Table of density and longitudinal speed of sound for crystals of space group Pmm2

Below are the density and longitudinal speed of sound of 10 crystals of space group Pmm2. All values come from calculations with PET-MAD-S 1.6 in UPET.

```
crystal,density (g/cm³),longitudinal speed of sound (km/s)
Si3SnC4,4.474,9.396
HfNb2MoN4,10.036,6.985
TaNb3N4,9.836,6.899
YScIn2N4,6.825,6.829
Ti2Ta2CN3,10.363,6.797
TaWMo2As4,10.787,5.540
GaTlAsP,6.278,4.032
Ge7Pb,5.901,4.026
Zn2Cd2TeSe2S,5.343,3.885
InAg6Bi,10.311,3.090
```

The highest longitudinal speed of sound belongs to Si3SnC4, at 9.396 km/s. The lowest longitudinal speed of sound belongs to InAg6Bi, at 3.090 km/s. The longitudinal speed of sound does not rise or fall with the density in any consistent manner here. A mean longitudinal speed of sound of 6.877 km/s is found for the 4 crystals that contain nitrogen, against 4.995 km/s for the remaining ones. Although Ti2Ta2CN3 and InAg6Bi are nearly equal in density, 10.363 g/cm³ against 10.311 g/cm³, they differ clearly in longitudinal speed of sound, 6.797 km/s against 3.090 km/s.